# Films that contain germanium: calculated mean nearest-neighbour distance, surface energy and work function

For each of 9 films that contain germanium, we calculated the mean nearest-neighbour distance, surface energy and work function with r2SCAN, using the unnamed code.

| crystal | crystal structure | film | mean nearest-neighbour distance (Å) | surface energy (J/m²) | work function (eV) |
|---|---|---|---|---|---|
| Si2GeSnC2(100) | Imm2 | 9.3 Å | 2.01 | 1.640 | 4.6 |
| V3GeN(110) | Cmcm | 11.5 Å | 2.05 | 2.358 | 3.9 |
| Ni3Ge(311) | Cu3Au type | 6.4 Å | 2.35 | 2.226 | 4.7 |
| TiSiGe(100) | C2/c | 4.2 Å | 2.46 | 1.372 | 4.7 |
| VMo4Si2Ge(101) | I4/mcm | 4.3 Å | 2.49 | 2.085 | 4.5 |
| WGe(001) | P2_13 | 10.0 Å | 2.52 | 1.825 | 4.4 |
| Ti2Si3Ge(100) | C2 | 6.4 Å | 2.54 | 1.838 | 4.3 |
| WGe2(100) | I4/mmm | 5.0 Å | 2.54 | 1.787 | 4.8 |
| ThGe2(001) | Cmcm | 4.0 Å | 2.68 | 1.000 | 3.9 |

We see no consistent pattern linking work function to mean nearest-neighbour distance among these crystals.